You'll find 12 point defects in crystals that contain silicon listed below together with their change in volume per atom, distance to the site's neighbours and density of states near the Fermi level, each calculated with PBEsol using VASP.

\begin{tabular}{lrrrrr}
\hline
crystal & crystal structure & defect & change in volume (\%) & mean distance to neighbours (Å) & DOS within 0.4 eV of the Fermi level (states/eV per atom) \\
\hline
LaMg4Si3 & P4/mmm & Ge-doped, cell of 32 atoms & 0.21 & 2.7275 & 0.317 \\
Si5Sn3 & P3m1 & 20\% P & -0.46 & 2.4436 & 0.267 \\
TiSi2 & Cmcm & 25\% Sb & 14.81 & 3.0481 & 0.544 \\
WSi2 & I4/mmm & 25\% Ni, −3.6\% biaxial strain in the (001) plane & 2.84 & 2.6017 & 0.786 \\
NbPt4MoSi6 & Pm & Pd-doped, cell of 24 atoms & -0.12 & 2.4722 & 0.229 \\
Ti3TaSi4 & Pmmm & 16.7\% Zr & 2.76 & 2.8430 & 0.569 \\
ZrTiSi2Ge2 & P2 & Hf-doped, cell of 24 atoms & -0.37 & 2.7934 & 0.347 \\
TiSi & Cmmm & 12.5\% Hf & 2.75 & 2.7870 & 0.583 \\
Zr2TiPdSi4 & Pm & 25\% Ge & 2.04 & 2.8279 & 0.435 \\
Ni4Si3Ge & R3 & 25\% Pd & 6.45 & 2.6645 & 0.397 \\
ZrTiSi4 & F222 & Hf-doped, cell of 36 atoms & -0.26 & 2.7349 & 0.360 \\
NiPdSiGe & Pmm2 & 12.5\% Cu & 0.63 & 2.6447 & 0.316 \\
\hline
\end{tabular}

In most cases a larger change in volume per atom goes with a higher density of states near the Fermi level, although there are exceptions. Ni4Si3Ge with 25% Pd goes against this: its change in volume per atom is larger than that of TiSi with 12.5% Hf (6.45 % against 2.75 %), yet its density of states near the Fermi level is lower (0.397 states/eV per atom against 0.583 states/eV per atom). The same happens with NiPdSiGe with 12.5% Cu and Hf-doped ZrTiSi4. NiPdSiGe with 12.5% Cu has the larger change in volume per atom, at 0.63 % compared with −0.26 %, and yet its density of states near the Fermi level is lower, at 0.316 states/eV per atom compared with 0.360 states/eV per atom for Hf-doped ZrTiSi4.